## Calculated maximum zone-centre phonon frequency without LO shift, mean nearest-neighbour distance and band gap of crystals of space group I-42d

The table that follows reports the maximum zone-centre phonon frequency without LO shift, mean nearest-neighbour distance and band gap of 13 crystals of space group I-42d, each calculated with HSE06 in the unnamed plane-wave code.

| crystal | max. phonon at Γ, no LO shift (cm⁻¹) | mean nearest-neighbour distance (Å) | band gap (eV) |
|---|---|---|---|
| GeSnP2 | 372.9 | 2.456 | 0.0 |
| SiSnAs2 | 405.1 | 2.501 | 0.0 |
| SiPbP2 | 505.1 | 2.425 | 0.3 |
| ZnGeSb2 | 233.3 | 2.648 | 0.5 |
| ZnGeAs2 | 278.6 | 2.449 | 1.0 |
| AgInTe2 | 165.2 | 2.811 | 1.0 |
| GaCuSe2 | 247.7 | 2.431 | 1.4 |
| ZnGeP2 | 402.1 | 2.344 | 1.9 |
| MgGeP2 | 392.6 | 2.383 | 2.1 |
| GaCuS2 | 364.1 | 2.301 | 2.1 |
| AgGaS2 | 361.2 | 2.361 | 2.2 |
| AlCuS2 | 443.4 | 2.280 | 3.1 |
| SiO2 | 1154.0 | 1.610 | 7.6 |

The band gap drops steadily along ZnGeP2 1.9 eV, ZnGeAs2 1.0 eV, ZnGeSb2 0.5 eV, in which only one element changes, each time to the next member down its group. There is a broad tendency for the band gap to be smaller in crystals whose mean nearest-neighbour distance is larger. An exception is AgInTe2: its mean nearest-neighbour distance is larger than that of GeSnP2 (2.811 Å against 2.456 Å), yet its band gap is larger (1.0 eV against 0.0 eV).